**Calculated band gaps of crystals of space group Cc**

For 12 crystals of space group Cc we calculated the band gaps with GLLB-SC, using GPAW. The results are collected in the table below. The crystal structures used in these calculations had previously been relaxed with PBE. Mean atomic masses were computed from the chemical formulae and do not depend on the calculations.

```
crystal  band gap (eV)  mean atomic mass (u)
Si2GeN4          5.025                  26.4
SiGeN2O          5.957                  28.9
ZrSi2N4          3.687                  29.1
Ge2SiN4          3.858                  32.8
Al2GaP3          2.811                  36.1
AlInO3           4.826                  38.0
Si2PbN4          1.718                  45.6
Ge2SnN4          1.682                  45.7
Ga2PbO4          5.674                  58.7
BiSbS3           2.600                  85.4
GaSbSe3          2.085                  85.7
BiSbTe3          0.625                 142.7
```

- The mean atomic mass broadly decreases as the band gap increases across the table.
- Ga2PbO4 and ZrSi2N4 depart from this pattern: with 5.674 eV against 3.687 eV, Ga2PbO4 has the larger band gap, yet its mean atomic mass of 58.7 u is higher than the 29.1 u found for ZrSi2N4.
- BiSbS3 and Si2PbN4 likewise run against the trend, since BiSbS3 has the larger band gap (2.600 eV against 1.718 eV) but a higher mean atomic mass (85.4 u against 45.6 u).